The following table collects calculated transverse speed of sound and density for 9 crystals of space group P-6m2. We obtain them with PBEsol in the unnamed plane-wave code. We take the mean atomic mass from the chemical formula. No calculation is needed for it.

```
crystal     transverse speed of sound (km/s)  mean atomic mass (u)  density (g/cm³)
RbKBa6                                 1.017                118.57              3.1
SrCdGe                                 2.186                 90.89              5.6
Sr2NiCuSb2                             2.318                 90.17              6.0
Nb4VC2N3                               4.814                 48.86              7.7
Lu2GaInO6                              2.848                 63.05              8.2
TiAlWC                                 3.865                 67.67              8.5
TaVCN                                  3.332                 64.48              9.4
Zr2Ta2VN5                              4.276                 66.53             10.3
ZrTaCu2                                1.963                 99.82             10.5
```

The lowest transverse speed of sound belongs to RbKBa6 (1.017 km/s), the highest transverse speed of sound to Nb4VC2N3 (4.814 km/s). When we move to crystals whose mean atomic mass is higher, the transverse speed of sound mostly becomes lower. The tendency does not hold for TiAlWC and Lu2GaInO6. Although TiAlWC has a higher mean atomic mass (67.67 u against 63.05 u), its transverse speed of sound is higher than that of Lu2GaInO6 (3.865 km/s against 2.848 km/s). Splitting the table, we find a mean transverse speed of sound of 4.141 km/s for the 3 crystals that contain vanadium and of 2.366 km/s for all others.